I've put the band gaps of 11 crystals that contain oxygen into the table below. The figures come from PBEsol calculations run in GPAW 26.7.0. Bear in mind that the structures were relaxed with a different method, LDA, before these runs. I worked out the mean atomic mass from each formula, so it isn't a product of the calculations.

| crystal | structure | band gap (eV) | mean atomic mass (u) |
|---|---|---|---|
| Hf2TiNbO8 | Cmm2 | 0.0 | 52.1 |
| SnO2 | fluorite | 0.3 | 50.2 |
| GaCuO2 | P6_3/mmc | 1.1 | 41.3 |
| AlRuBi2O6 | I4/m | 0.0 | 64.2 |
| Zn4SeO7 | F-43m | 0.0 | 37.7 |
| BiSbO4 | Cmcm | 1.8 | 65.8 |
| GaSiGeO6 | P2 | 0.0 | 29.6 |
| TaGaO4 | P3_121 | 4.7 | 52.4 |
| CaCdSi2O6 | C2/c | 3.6 | 30.5 |
| MgV2O6 | C2/m | 2.5 | 24.7 |
| MgZnO2 | P-4m2 | 2.0 | 30.4 |

The mean atomic mass does not follow the band gap in any clear way in this set.